Calculated density of states near the Fermi level and defect formation energy for a set of tin vacancies

We report the density of states near the Fermi level and defect formation energy of 8 tin vacancies. All values were obtained from PBE calculations performed with GPAW 26.7.0.

```
crystal,crystal structure,defect,DOS within 0.4 eV of the Fermi level (states/eV per atom),defect formation energy (eV)
AgSn2,fluorite,"Sn vacancy, cell of 23 atoms",0.457,0.4
InPdSn,P3m1,"Sn vacancy, cell of 26 atoms",0.467,0.5
NbSnS2,P6_3/mmc,"Sn vacancy, cell of 31 atoms",0.421,0.8
AgSnSe2,R-3m,"Sn vacancy, cell of 27 atoms",0.368,1.5
Si2Ge3Sn,P3m1,"Sn vacancy, cell of 23 atoms",0.256,1.7
MnAuSn,half-Heusler,"Sn vacancy, cell of 23 atoms",0.366,2.2
Ge7Sn,P-43m,"Sn vacancy, cell of 31 atoms",0.260,2.5
SnGeSiC,P3m1,"Sn vacancy, cell of 35 atoms",0.203,3.0
```

In general, the defect formation energy is lower where the density of states near the Fermi level is higher, although the relation is not strict. A counterexample is given by the Sn vacancy in InPdSn and the Sn vacancy in AgSn2. With a density of states near the Fermi level of 0.467 states/eV per atom, the Sn vacancy in InPdSn exceeds the Sn vacancy in AgSn2 (0.457 states/eV per atom) in this respect, but its defect formation energy, 0.5 eV, is higher than the 0.4 eV found for the Sn vacancy in AgSn2. Among the crystals considered, the Sn vacancy in InPdSn has the highest density of states near the Fermi level (0.467 states/eV per atom), while the Sn vacancy in SnGeSiC has the lowest (0.203 states/eV per atom). All defects are neutral, and their energies refer to the exchange of atoms with the pure elements.